For 8 crystals of space group P4/mmm that contain iodine, we report the minimum direct gaps as obtained from calculations with G0W0@PBE, run in VASP. The crystal structures used here had already been relaxed with PBEsol before these calculations were run. Unlike the other columns, the mean atomic mass is not calculated in these runs. It is derived from the formula alone.

```
crystal,minimum direct gap (eV),mean atomic mass (u)
CsGeI2Cl,0.709,99
CaLi4Se2I2,4.562,53
BaLi4Se2I2,3.056,64
Tl2SnPbI6,0.821,150
SrLi4Se2I2,3.851,59
CsGeI2Br,0.710,108
BaNa4S2I2,3.626,61
YBi2IO4,2.618,87
```

Of all entries, CaLi4Se2I2 has the largest minimum direct gap, at 4.562 eV, while CsGeI2Cl has the smallest minimum direct gap, at 0.709 eV. The minimum direct gaps and mean atomic masses in the table broadly move in opposite directions, so that a crystal with a larger minimum direct gap usually has a lower mean atomic mass. Set against CsGeI2Cl, Tl2SnPbI6 breaks the pattern: with 0.821 eV its minimum direct gap is larger than the 0.709 eV of CsGeI2Cl, but with 150 u its mean atomic mass is higher than the 99 u of CsGeI2Cl. Averaged over the 3 crystals that contain selenium, the minimum direct gap is 3.823 eV. For the remaining crystals the mean is 1.697 eV. The minimum direct gap decreases throughout the series CaLi4Se2I2 4.562 eV, SrLi4Se2I2 3.851 eV, BaLi4Se2I2 3.056 eV, in which only one element changes, going down its group.